## Molybdenum-doped crystals that contain silicon, calculated distance to the site's neighbours, substitution energy and change in volume per atom

This page collects calculated distance to the site's neighbours, substitution energy and change in volume per atom for 8 molybdenum-doped crystals that contain silicon. The calculations used PET-MAD-S 1.6 in UPET 0.3.1.

```
crystal    crystal structure                      defect  mean distance to neighbours (Å)  substitution energy (eV)  change in volume (%)
V3Si                   Pm-3n  Mo-doped, cell of 32 atoms                             2.74                     −0.03                 0.591
TiSi                    Cmmm  Mo-doped, cell of 32 atoms                             2.73                      0.99                −0.088
ZrTiSi4                 Amm2  Mo-doped, cell of 30 atoms                             2.67                      1.07                −0.319
WSiGe                   I4mm  Mo-doped, cell of 27 atoms                             2.66                     −0.58                −0.065
TiTaSi4                 Amm2  Mo-doped, cell of 30 atoms                             2.64                      1.23                −0.106
W2Si3Ge                 Cmmm  Mo-doped, cell of 24 atoms                             2.61                     −0.47                −0.070
WSi2                  I4/mmm  Mo-doped, cell of 27 atoms                             2.60                     −0.45                −0.074
Ta2NbSiC2               I4mm  Mo-doped, cell of 30 atoms                             2.19                      0.95                −0.595
```

Of all entries, Mo-doped TiTaSi4 has the highest substitution energy, 1.23 eV. Mo-doped WSiGe has the lowest one, −0.58 eV. A higher substitution energy mostly goes with a smaller change in volume per atom here. Mo-doped V3Si and Mo-doped W2Si3Ge go against this tendency. Mo-doped V3Si has the higher substitution energy (−0.03 eV against −0.47 eV), but its change in volume per atom is larger (0.591 % against −0.070 %).